Using SIESTA 5.4.2 with PBE, the maximum atomic spin moment and density of states near the Fermi level were calculated for 10 crystals that contain cobalt. The table shows the results. Structures were not relaxed with the method used here but earlier, with LDA. Only the formula is needed for the mean atomic mass, so it does not depend on the calculations.

```
crystal            mean atomic mass (u)  max. spin moment of an atom (μB)  DOS within 0.2 eV of the Fermi level (states/eV per atom)
Mn2Co4GeSb (R-3m)                    67                               3.1                                                        0.3
Mn2Co4SiSb (R-3m)                    62                               3.0                                                        0.5
Fe3CoNiPd (P4mm)                     65                               2.9                                                        1.0
Mn2CoPd (Pmmm)                       69                               2.6                                                        1.5
Co4Cu (Immm)                         60                               1.6                                                        0.9
InTlCo4 (P-6m2)                      92                               1.5                                                        1.8
GaInCo4 (P-6m2)                      70                               1.3                                                        1.7
CoIr (R-3m)                         126                               1.3                                                        1.3
AlCo6W (P4/mmm)                      71                               0.6                                                        1.2
TaCo4Ni2Mo (Amm2)                    79                               0.2                                                        0.8
```

A higher mean atomic mass mostly goes with a smaller maximum atomic spin moment in this table. Against this tendency, Mn2Co4GeSb has a higher mean atomic mass than Co4Cu (67 u against 60 u) and still a larger maximum atomic spin moment (3.1 μB against 1.6 μB). A second exception involves InTlCo4 and AlCo6W. InTlCo4 has the higher mean atomic mass (92 u against 71 u), yet its maximum atomic spin moment of 1.5 μB is larger than the 0.6 μB found for AlCo6W.